**Transverse speed of sound, formation energy and bulk modulus across crystals that contain indium**

VASP calculations with PBEsol gave the transverse speed of sound, formation energy and bulk modulus of the 11 crystals that contain indium set out in the table.

| crystal | structure | transverse speed of sound (km/s) | formation energy (eV/atom) | bulk modulus (GPa) |
|---|---|---|---|---|
| LiIn3Sb2Te2 | P-4m2 | 1.66 | -0.317 | 32.6 |
| In4N3Cl3 | Cm | 1.59 | -0.166 | 39.6 |
| BaIn2P2 | P6_3/mmc | 2.53 | -0.600 | 53.5 |
| In2CdSnAs2P2 | Fmm2 | 2.30 | -0.137 | 59.9 |
| Ga2InAs2P | I-4m2 | 2.72 | -0.267 | 68.2 |
| InNiBi | half-Heusler | 1.71 | -0.057 | 84.5 |
| Sc6InSnB2 | Fm-3m | 3.93 | -0.532 | 86.3 |
| TmInAu2 | Heusler | 1.27 | -0.661 | 92.5 |
| YAlIn2N4 | Cmmm | 3.83 | -0.644 | 188.3 |
| Sc3In2N5 | C2/m | 4.43 | -1.159 | 202.4 |
| Sc5InN6 | P-3m1 | 5.28 | -1.702 | 207.9 |

The transverse speed of sound is highest for Sc5InN6 (5.28 km/s) and lowest for TmInAu2 (1.27 km/s). Bulk modulus and transverse speed of sound broadly go together here: a higher bulk modulus usually comes with a higher transverse speed of sound. Compare TmInAu2 and BaIn2P2. Although TmInAu2 has the higher bulk modulus (92.5 GPa, with 53.5 GPa for BaIn2P2), its transverse speed of sound is lower, at 1.27 km/s against 2.53 km/s.